Calculated change in volume per atom, distance to the site's neighbours and substitution energy for gallium-doped crystals

This table covers 10 gallium-doped crystals. It gives their change in volume per atom, distance to the site's neighbours and substitution energy, calculated with PBE. The program was VASP 6.6.1.

```
crystal    crystal structure                      defect  change in volume (%)  mean distance to neighbours (Å)  substitution energy (eV)
NiWO4                   P2/c  Ga-doped, cell of 24 atoms                   0.3                            2.019                      -1.8
Ni2CuSn                 Amm2  Ga-doped, cell of 32 atoms                  -1.5                            2.616                      -0.4
Ni3SnPbS2               R-3m  Ga-doped, cell of 28 atoms                  -2.7                            2.612                      -0.2
GeSn2Te2S               P3m1  Ga-doped, cell of 24 atoms                  -1.0                            2.986                      -0.1
MgZn2O3               P6_3mc  Ga-doped, cell of 36 atoms                   0.6                            1.915                       0.0
AlAs             zinc blende  Ga-doped, cell of 54 atoms                   0.0                            2.492                       0.3
La2SnS5                 Pbam  Ga-doped, cell of 32 atoms                  -1.3                            2.545                       0.4
Si4Ge                   R-3m  Ga-doped, cell of 30 atoms                   0.0                            2.425                       0.5
ZnHgTeS                 Pmm2  Ga-doped, cell of 32 atoms                   1.2                            2.531                       0.7
Si5SnC6                 P3m1  Ga-doped, cell of 36 atoms                   1.0                            2.052                       2.0
```

The largest change in volume per atom belongs to Ga-doped ZnHgTeS, at 1.2 %. The smallest change in volume per atom belongs to Ga-doped Ni3SnPbS2, at -2.7 %. As a rule, the change in volume per atom is smaller where the distance to the site's neighbours is larger. The rule is not strict. Not every pair fits. For Ga-doped ZnHgTeS the distance to the site's neighbours is 2.531 Å and the change in volume per atom is 1.2 %. For Ga-doped NiWO4 they are 2.019 Å and 0.3 %. The change in volume per atom of Ga-doped ZnHgTeS is larger, although its distance to the site's neighbours is larger. The tendency also fails for Ga-doped GeSn2Te2S compared with Ga-doped Ni3SnPbS2. Ga-doped GeSn2Te2S has the larger distance to the site's neighbours (2.986 Å against 2.612 Å). Its change in volume per atom is nevertheless larger (-1.0 % against -2.7 %). Same distance to the site's neighbours, nearly: 2.545 Å for Ga-doped La2SnS5, 2.531 Å for Ga-doped ZnHgTeS. The change in volume per atom, however, is -1.3 % and 1.2 %. Split the table. The 5 crystals that contain tin average -1.1 % in change in volume per atom. The others average 0.4 %.